Listed here are 6 point defects in crystals that contain gallium together with their distance to the site's neighbours, density of states near the Fermi level and change in volume per atom. The values were computed with r2SCAN+SOC in the unnamed plane-wave code.

| crystal | crystal structure | defect | mean distance to neighbours (Å) | DOS within 0.4 eV of the Fermi level (states/eV per atom) | change in volume (%) |
|---|---|---|---|---|---|
| BaGa6Ir | P4/mmm | K-doped, cell of 32 atoms | 3.447 | 0.38 | -0.4 |
| Ba3Al3Ga2 | P6_3/mmc | Cu-doped, cell of 32 atoms | 2.475 | 0.41 | -0.4 |
| GaMo2C | P6_3/mmc | Zn-doped, cell of 32 atoms | 2.909 | 0.54 | -0.3 |
| Nb2GaC | P6_3/mmc | Ge-doped, cell of 32 atoms | 2.972 | 0.40 | -0.1 |
| Ti10Ga6C | P-31m | 10% Ta | 2.696 | 0.78 | 0.5 |
| Ta2GaC | P6_3/mmc | Hg-doped, cell of 32 atoms | 2.997 | 0.35 | 1.2 |

Among these crystals the density of states near the Fermi level is highest for Ti10Ga6C with 10% Ta (0.78 states/eV per atom) and lowest for Hg-doped Ta2GaC (0.35 states/eV per atom). A higher density of states near the Fermi level mostly goes together with a smaller distance to the site's neighbours in this table. Against the tendency, K-doped BaGa6Ir shows a higher density of states near the Fermi level than Hg-doped Ta2GaC (0.38 states/eV per atom against 0.35 states/eV per atom) together with a larger distance to the site's neighbours (3.447 Å against 2.997 Å).